The band gaps of 9 crystals of space group P4/mmm were calculated with RPBE. The program was GPAW. The results are in the table. Before these calculations, the structures had been relaxed with PBEsol. Note the mean atomic mass column. It is taken from the formula, not from the calculations.

\begin{tabular}{lrr}
\hline
crystal & mean atomic mass (u) & band gap (eV) \\
\hline
Ba2ZrSnSe6 & 95.8 & 0.000 \\
NiPd & 82.6 & 0.000 \\
InCo6BiN2 & 70.5 & 0.000 \\
BaMnAu2 & 146.6 & 0.000 \\
TiPb3O6 & 76.5 & 0.376 \\
Ba2TaAlO6 & 57.9 & 0.911 \\
TiSn3O6 & 50.0 & 1.317 \\
TiGe3O6 & 36.2 & 1.962 \\
Rb4HCl3 & 56.2 & 3.617 \\
\hline
\end{tabular}

The mean atomic mass and the band gap mostly move in opposite ways. A crystal with a higher mean atomic mass usually has a smaller band gap. The trend fails for TiPb3O6 and InCo6BiN2. Their mean atomic mass values are 76.5 u and 70.5 u. Their band gap values are 0.376 eV and 0.000 eV. The band gap of TiPb3O6 is larger, although its mean atomic mass is higher. The series TiGe3O6 1.962 eV, TiSn3O6 1.317 eV, TiPb3O6 0.376 eV changes one element down a group. The band gap decreases at each step.